Computed effective hole mass, formation energy, minimum direct gap and density of crystals of four elements

Here we have 12 crystals of four elements. Their effective hole mass, formation energy, minimum direct gap and density were computed with PBEsol, using VASP.

<table>
<tr><th>crystal</th><th>hole mass (mₑ)</th><th>formation energy (eV/atom)</th><th>minimum direct gap (eV)</th><th>density (g/cm³)</th></tr>
<tr><td>Al5GaAs5P (Cm)</td><td>0.22</td><td>-0.43</td><td>1.56</td><td>3.760</td></tr>
<tr><td>AlGaInP3 (Pmm2)</td><td>0.24</td><td>-0.38</td><td>1.21</td><td>3.851</td></tr>
<tr><td>Na2AlBSe4 (I-4)</td><td>0.47</td><td>-0.74</td><td>2.54</td><td>3.667</td></tr>
<tr><td>LuYSc2O6 (P4/mmm)</td><td>0.63</td><td>-3.11</td><td>2.42</td><td>6.005</td></tr>
<tr><td>Bi4NClO4 (C2/m)</td><td>0.94</td><td>-0.85</td><td>0.59</td><td>8.994</td></tr>
<tr><td>RbMg2AsSe (I-4m2)</td><td>0.96</td><td>-0.70</td><td>0.66</td><td>3.008</td></tr>
<tr><td>BaCaHf2O6 (I-42m)</td><td>1.23</td><td>-3.46</td><td>4.08</td><td>7.752</td></tr>
<tr><td>AlGaBi2O6 (P-6m2)</td><td>1.23</td><td>-1.77</td><td>1.60</td><td>7.728</td></tr>
<tr><td>Mg2TiSnO6 (P4/mmm)</td><td>1.31</td><td>-2.09</td><td>2.15</td><td>4.351</td></tr>
<tr><td>Na2NbSbO6 (P4/mmm)</td><td>1.51</td><td>-2.10</td><td>1.83</td><td>4.872</td></tr>
<tr><td>Sr2ScNbO6 (I4/m)</td><td>2.20</td><td>-3.26</td><td>3.09</td><td>5.250</td></tr>
<tr><td>MgZrTiO5 (Amm2)</td><td>3.12</td><td>-3.20</td><td>3.20</td><td>4.086</td></tr>
</table>

The effective hole mass runs from 0.22 mₑ for Al5GaAs5P up to 3.12 mₑ for MgZrTiO5. For most of these crystals, a larger effective hole mass goes along with a lower formation energy. The tendency does not hold for AlGaBi2O6 compared with LuYSc2O6. Although the effective hole mass of AlGaBi2O6 is larger, at 1.23 mₑ against 0.63 mₑ, its formation energy of -1.77 eV/atom is higher than the -3.11 eV/atom of LuYSc2O6. Likewise, when we compare Na2NbSbO6 with BaCaHf2O6, we see a larger effective hole mass for Na2NbSbO6 (1.51 mₑ vs. 1.23 mₑ) together with a higher formation energy (-2.10 eV/atom vs. -3.46 eV/atom). A mean effective hole mass of 1.52 mₑ holds for the 8 crystals that contain oxygen, while the rest average 0.47 mₑ.